**Point defects in crystals that contain boron and their calculated change in volume per atom and gap between filled and empty levels**

In a series of unnamed-code calculations with r2SCAN, the change in volume per atom and gap between filled and empty levels were determined for 9 point defects in crystals that contain boron, and the table summarizes the outcome.

| crystal | crystal structure | defect | change in volume (%) | gap between filled and empty levels (eV) |
|---|---|---|---|---|
| B2PN | P3m1 | Si-doped, cell of 36 atoms | −0.088 | 0.000 |
| AlGa3InBP6 | P1 | As-doped, cell of 48 atoms | 0.442 | 1.450 |
| B | R-3m | Li-doped, cell of 48 atoms | 0.470 | 0.304 |
| SrSnB2O6 | R-3 | In-doped, cell of 40 atoms | 1.159 | 0.000 |
| BN | wurtzite | Fe-doped, cell of 72 atoms | 2.455 | 1.203 |
| InBO3 | R-3c | F-doped, cell of 40 atoms | 2.586 | 0.000 |
| AlAg2BS4 | I-4 | In-doped, cell of 40 atoms | 4.057 | 2.323 |
| CuBC4N4 | P-43m | Ag-doped, cell of 40 atoms | 4.653 | 3.418 |
| AgBC4N4 | P-43m | Al-doped, cell of 40 atoms | 5.468 | 4.308 |

On the whole, the gap between filled and empty levels is larger where the change in volume per atom is larger, even if not every pair of crystals follows this pattern. One pair that departs from this trend is F-doped InBO3 and As-doped AlGa3InBP6. Although the change in volume per atom of F-doped InBO3 is larger (2.586 % compared with 0.442 %), its gap between filled and empty levels of 0.000 eV is smaller than the 1.450 eV found for As-doped AlGa3InBP6. The 4 crystals that contain nitrogen have a mean gap between filled and empty levels of 2.232 eV, while the remaining crystals average 0.815 eV.